**Calculated mean nearest-neighbour distance and shear modulus for elemental crystals**

Here are 17 elemental crystals with their mean nearest-neighbour distance and shear modulus. The values were calculated with MACE-MPA-0, using MACE.

```
crystal  structure  mean nearest-neighbour distance (Å)  shear modulus (GPa)
Fe             fcc                                2.442                75.58
Ge         diamond                                2.476                42.40
Ni             hcp                                2.487                83.71
Co             fcc                                2.489               105.51
Ru             hcp                                2.666               215.37
Ge           Pm-3m                                2.711                27.48
W              bcc                                2.749               150.85
Pt             fcc                                2.812                49.09
Al             hcp                                2.830                18.83
Li            R-3m                                3.038                 4.92
Li             fcc                                3.047                 3.91
Sn           Pm-3m                                3.079                16.17
Mg             hcp                                3.175                18.80
Mg             fcc                                3.188                14.63
In             fcc                                3.376                 3.27
Na             bcc                                3.623                 2.60
Ac             fcc                                3.997                20.17
```

On the whole, the shear modulus goes down as the mean nearest-neighbour distance goes up: where the mean nearest-neighbour distance is larger, the shear modulus is mostly lower. An example that does not fit is Ac, whose mean nearest-neighbour distance of 3.997 Å is larger than the 3.047 Å of Li (fcc), while its shear modulus, at 20.17 GPa, is higher than the 3.91 GPa of Li (fcc).

Of the crystals in the table, Ac has the largest mean nearest-neighbour distance (3.997 Å) and Fe the smallest mean nearest-neighbour distance (2.442 Å). The mean nearest-neighbour distance is almost identical for Ru and Ge (Pm-3m), at 2.666 Å and 2.711 Å. Their shear modulus is not: 215.37 GPa for Ru and 27.48 GPa for Ge (Pm-3m).